**Maximum shift of a host atom, outward shift of the neighbours and defect formation energy across point defects in crystals that contain titanium, computed values**

The table below lists the maximum shift of a host atom, outward shift of the neighbours and defect formation energy of 18 point defects in crystals that contain titanium, all calculated with PET-MAD-S 1.6 in UPET 0.3.1.

```
crystal      crystal structure                                                               defect  max. shift of a host atom (Å)  mean outward shift of neighbours (Å)  defect formation energy (eV)
LiTiS2                   P-3m1                                          S vacancy, cell of 35 atoms                          0.366                                 0.260                         3.477
ZrHf2TiC2N2             P4/mmm                                         Ti vacancy, cell of 31 atoms                          0.145                                 0.136                         4.316
TiC                       R-3m  Ti vacancy, +3% biaxial strain in the (111) plane, cell of 31 atoms                          0.073                                 0.072                         6.920
Ti3CN2                    Immm                           Ti vacancy (site 1 of 2), cell of 29 atoms                          0.100                                 0.064                         5.248
Ti8C5                     R-3m                            C vacancy (site 1 of 3), cell of 25 atoms                          0.068                                 0.064                         0.707
TiMoN2                   P-3m1                                         Mo vacancy, cell of 35 atoms                          0.347                                 0.059                         0.438
Ti3Ir                    Pm-3n                                  Ti-on-Ir antisite, cell of 32 atoms                          0.054                                 0.054                         0.566
ZrTiN2                    Cmmm                            N vacancy (site 2 of 4), cell of 31 atoms                          0.061                                 0.040                         2.861
TiSi2                     Fddd                                  Ti-on-Si antisite, cell of 36 atoms                          0.174                                 0.034                         2.195
TiPdGe                   P-62m          Pd-on-Ge antisite (next to 6 Pd and 3 Ti), cell of 27 atoms                          0.137                                 0.025                         0.891
HfTiN2                    Cmmm                            N vacancy (site 1 of 4), cell of 23 atoms                          0.050                                 0.024                         3.100
TiAlRu2                 P4/mmm                                  Al-on-Ti antisite, cell of 32 atoms                          0.055                                 0.004                         0.258
HfTiCN                     R3m                                    C-on-N antisite, cell of 28 atoms                          0.028                                −0.020                         1.806
TiTaAl4                   Amm2                                         Ti vacancy, cell of 35 atoms                          0.056                                −0.033                         2.142
ZrTi3Si8                    Cm                           Ti vacancy (site 1 of 2), cell of 23 atoms                          0.104                                −0.042                         3.632
HfTiS4                      Pc                                  Ti-on-Hf antisite, cell of 24 atoms                          0.083                                −0.060                         1.169
ZrTiSi2                 Pmn2_1                                         Zr vacancy, cell of 31 atoms                          0.125                                −0.073                         3.757
Ti3PtSi4                    Pm                                         Pt vacancy, cell of 31 atoms                          0.697                                −0.159                         1.731
```

In the maximum shift of a host atom column the two ends are the Pt vacancy in Ti3PtSi4 and the C-on-N antisite in HfTiCN: the Pt vacancy in Ti3PtSi4 has the largest maximum shift of a host atom with 0.697 Å, and the C-on-N antisite in HfTiCN the smallest maximum shift of a host atom with 0.028 Å. We looked for a trend between the defect formation energy and the maximum shift of a host atom here and found none worth stating. For the 4 crystals that contain silicon, the maximum shift of a host atom averages 0.275 Å, compared with 0.116 Å for all the others.

All defects here carry no charge. Their energies are given for atoms exchanged with the pure elements.